## Band gap, electron affinity and ionisation energy of films with (001) faces that contain silicon

This record gives calculated band gap, electron affinity and ionisation energy for 6 films with (001) faces that contain silicon. The calculations were run in VASP with r2SCAN. The crystal structures had been relaxed with PBEsol beforehand.

\begin{tabular}{lrrrrr}
\hline
crystal & crystal structure & film & band gap (eV) & electron affinity (eV) & ionisation energy (eV) \\
\hline
SiGeO4(001) & P-42\_1m & 11.2 Å & 1.5 & 5.3 & 6.776 \\
SiGe2Cl(001) & – & 10 Å, H-capped, Cl at the surface & 1.0 & 5.0 & 6.042 \\
Si(001) & diamond & 13.6 Å, H-capped & 1.2 & 3.9 & 5.087 \\
Mg6SiGe2(001) & Immm & 20.2 Å & 0.5 & 3.6 & 4.060 \\
SiGe2H(001) & – & 10 Å, H-capped, H at the surface & 1.2 & 3.5 & 4.731 \\
SiO2(001) & rutile & 5.4 Å & 5.1 & 3.3 & 8.323 \\
\hline
\end{tabular}

In most cases, the crystals with the higher ionisation energy also showed the larger band gap. Against the tendency, SiGe2Cl(001) shows a higher ionisation energy than SiGe2H(001) (6.042 eV vs. 4.731 eV), while its band gap is smaller (1.0 eV vs. 1.2 eV). The upper end of the band gap range was 5.1 eV, for SiO2(001). The lower end was 0.5 eV, for Mg6SiGe2(001).